## The density of states near the Fermi level and distance to the site's neighbours of point defects in crystals that contain niobium

Here we collect the density of states near the Fermi level and distance to the site's neighbours of 15 point defects in crystals that contain niobium. Every value was calculated with PBEsol, using VASP.

| crystal | crystal structure | defect | DOS within 0.4 eV of the Fermi level (states/eV per atom) | mean distance to neighbours (Å) |
|---|---|---|---|---|
| NbN | WC type | 12.5% Bi | 0.22 | 2.4207 |
| Nb4NiSi | P4/mcc | Pt-doped, cell of 24 atoms | 0.86 | 2.6365 |
| NbSeS | – | 25% Br, sheet | 0.53 | 2.6713 |
| Nb2N | P-31m | 11.1% B | 0.38 | 2.2002 |
| NbCu2 | cubic Laves | Pt-doped, cell of 24 atoms | 1.23 | 2.5046 |
| TiNbAl6 | C2/m | 8.33% Zn | 0.38 | 2.7923 |
| TaNbAsP | Imm2 | 11.1% Sn | 0.26 | 2.6904 |
| TaNb3C4 | P-6m2 | Hf-doped, cell of 32 atoms | 0.38 | 2.2018 |
| NbMoN2 | P-6m2 | Sn-doped, cell of 36 atoms | 0.39 | 2.3513 |
| Nb3Pt | Pm-3n | Ti-doped, cell of 32 atoms | 1.01 | 2.9647 |
| Ba2NbFeO6 | P4/mmm | 8.33% Cl | 0.24 | 2.6079 |
| TaNbN | P31m | Cl-doped, cell of 27 atoms | 0.51 | 2.3160 |
| Nb2CN | Imm2 | 25% S | 0.45 | 2.3705 |
| NbWO4 | Cmmm | 25% N | 0.50 | 1.9861 |
| NbSF2 | P4/mmm | 12.5% Ta | 0.45 | 2.0037 |

Sorting by distance to the site's neighbours leaves the density of states near the Fermi level scattered without a clear pattern. The distance to the site's neighbours of Pt-doped Nb4NiSi, 2.6365 Å, is very close to that of Ba2NbFeO6 with 8.33% Cl, 2.6079 Å. Their density of states near the Fermi level is not: 0.86 states/eV per atom for Pt-doped Nb4NiSi and 0.24 states/eV per atom for Ba2NbFeO6 with 8.33% Cl.